The density and volume per atom listed here for 8 crystals of space group P-6m2 that contain niobium are calculated values (PBEsol, Quantum ESPRESSO 7.5). Unlike the other columns, the mean atomic mass is fixed by the formula alone.

```
crystal    mean atomic mass (u)  density (g/cm³)  volume per atom (Å³)
Ta4NbN5                    88.7            13.85                10.630
Nb2WCN2                    68.3            10.68                10.614
ZrTaNb2N4                  64.3             9.96                10.712
ZrNb2                      92.3             8.09                18.951
NbCrAlC                    46.0             6.05                12.627
Li2NbCuO4                  29.3             4.29                11.328
Na2NbCuO4                  33.3             4.18                13.245
K2NbCuO4                   37.3             4.04                15.349
```

A larger volume per atom generally goes with a lower density here, though not in every case. Not every pair fits. Although the volume per atom of ZrNb2 is larger than that of Li2NbCuO4 (18.951 Å³, 11.328 Å³), its density, 8.09 g/cm³, is higher than the 4.29 g/cm³ of Li2NbCuO4. Heavier atoms make ZrNb2 denser than Li2NbCuO4 even though ZrNb2 has more volume per atom. The mean atomic masses are 92.3 u and 29.3 u. Of all entries, ZrNb2 reaches the largest volume per atom, 18.951 Å³, while Nb2WCN2 has the smallest volume per atom, 10.614 Å³.